Each of the 10 films with (11-20) faces that contain tellurium below appears with its band gap and surface energy. The values come from calculations with PBE in SIESTA.

| crystal | crystal structure | film | band gap (eV) | surface energy (J/m²) |
|---|---|---|---|---|
| CdHg2Te2S(11-20) | P3m1 | 4.5 Å | 1.87 | 0.15 |
| Hg2TeSe(11-20) | P3m1 | 9.1 Å | 1.08 | 0.16 |
| Ge4SnTe4S(11-20) | R3m | 4.2 Å | 0.84 | 0.21 |
| GaAuTe2(11-20) | R3m | 9.1 Å | 0.78 | 0.09 |
| ScCuTe2(11-20) | P3m1 | 6.3 Å | 0.47 | 0.45 |
| In2TeC(11-20) | R3m | 6.0 Å | 0.29 | 0.54 |
| MnTe(11-20) | NiAs type | 6.3 Å | 0.00 | 0.56 |
| PtTeSe(11-20) | P3m1 | 7.9 Å | 0.00 | 0.82 |
| MnNiTeSe(11-20) | P3m1 | 5.8 Å | 0.00 | 0.30 |
| ZrTe(11-20) | NiAs type | 7.5 Å | 0.00 | 0.86 |

ZrTe(11-20) has the highest surface energy in the table, 0.86 J/m², and GaAuTe2(11-20) the lowest, 0.09 J/m². The band gap and the surface energy mostly move in opposite directions in this table. Hg2TeSe(11-20) and GaAuTe2(11-20) run against this trend: Hg2TeSe(11-20) has the larger band gap (1.08 eV against 0.78 eV), yet its surface energy is higher, 0.16 J/m² against 0.09 J/m².